**Calculated work function and density of states near the Fermi level of films that contain cadmium**

The calculations covered 6 films that contain cadmium. They were done in VASP with LDA. The table records the work function and density of states near the Fermi level for each. Before these calculations, the structures were relaxed with PBEsol.

```
crystal          crystal structure                     film  work function (eV)  DOS within 0.2 eV of the Fermi level (states/eV per atom)
MnCdCoSi(110)                 P4mm                    3.9 Å               4.834                                                      1.206
LaCd(110)                        –  11 Å, Cd at the surface               3.153                                                      1.166
La2CdHg(110)                     –  11 Å, Hg at the surface               3.206                                                      1.143
Zr2Hf2ZnCd(110)                  –   9 Å, Cd at the surface               4.456                                                      0.951
Li4Zn3Cd(111)                    –  14 Å, Cd at the surface               4.153                                                      0.429
Mg3Cd3Sn2(0001)                  –  10 Å, Cd at the surface               4.226                                                      0.386
```

The work function was largest for MnCdCoSi(110) (4.834 eV) and smallest for LaCd(110) (3.153 eV). We looked for a link between density of states near the Fermi level and work function. The table showed none that was clear.